# Elastic constant C44 and elastic constant C33 of crystals of four elements

We used the unnamed code with PBEsol to calculate the elastic constant C44 and elastic constant C33 of 8 crystals of four elements. The table shows the values. The mean atomic mass is not a calculated result. It follows from the formula.

```
crystal     structure  mean atomic mass (u)  C44 (GPa)  C33 (GPa)
Au2HgSiTe4      I-42m                141.63         24         62
Mg2GeSnAs4        I-4                 67.45         33         68
NaLaPb2O6      P4/mmm                 67.23         34        216
Ca3MgC4N8        R-3m                 19.04          7        236
Ba2YNbO6       P4/mmm                 55.25         58        279
TiAlWC         P6_3mc                 67.67        150        333
AlGaCu2O4       P-3m1                 35.97         35        539
Hf2TiVN4       I4/mmm                 63.98        131        632
```

At 150 GPa, the elastic constant C44 of TiAlWC is the highest in the set. The elastic constant C44 of Ca3MgC4N8 is the lowest, at 7 GPa. The elastic constant C33 tends to be higher in crystals whose elastic constant C44 is higher. For Mg2GeSnAs4 and Ca3MgC4N8 the order is not as expected. Mg2GeSnAs4 has a higher elastic constant C44 (33 GPa against 7 GPa) and a lower elastic constant C33 (68 GPa against 236 GPa).